Calculations with r2SCAN, carried out in the unnamed plane-wave code, provide the substitution energy, maximum gap near the Fermi level and distance to the site's neighbours of the 7 point defects in crystals that contain tellurium listed below.

```
crystal,crystal structure,defect,substitution energy (eV),max. gap near the Fermi level (eV),mean distance to neighbours (Å)
PbTe,rock salt,"S-doped, cell of 32 atoms",-0.1,1.0,3.162
Ge2SnTe2Se,Cm,"Au-doped, cell of 24 atoms",0.3,0.6,3.041
ZnCu2SiTe4,I-42m,"Ag-doped, cell of 32 atoms",0.8,0.5,2.739
CdHg2Te3,C2,"Cu-doped, cell of 24 atoms",0.9,0.8,2.525
In4CuAg3Te8,P-4,"Sb-doped, cell of 32 atoms",1.1,0.4,2.712
ZnTe,zinc blende,"Sn-doped, cell of 32 atoms",1.9,0.8,3.024
Cd5Te2SeS2,R3m,"P-doped, cell of 30 atoms",2.0,0.6,2.505
```

At 2.0 eV, the substitution energy of P-doped Cd5Te2SeS2 is the highest in this set. That of S-doped PbTe, at -0.1 eV, is the lowest. The substitution energy tends to decrease as the distance to the site's neighbours increases. Crystals whose distance to the site's neighbours is larger mostly show a lower substitution energy. This does not hold for Sn-doped ZnTe and Cu-doped CdHg2Te3. The distance to the site's neighbours is 3.024 Å for Sn-doped ZnTe and 2.525 Å for Cu-doped CdHg2Te3, whereas the substitution energy is 1.9 eV for Sn-doped ZnTe and 0.9 eV for Cu-doped CdHg2Te3, so that the substitution energy of Sn-doped ZnTe is higher. For Cu-doped CdHg2Te3 and P-doped Cd5Te2SeS2, the distance to the site's neighbours differs only slightly (2.525 Å against 2.505 Å), whereas the substitution energy differs markedly (0.9 eV against 2.0 eV). Only neutral defects are considered here. Atoms added or removed are exchanged with the pure elements.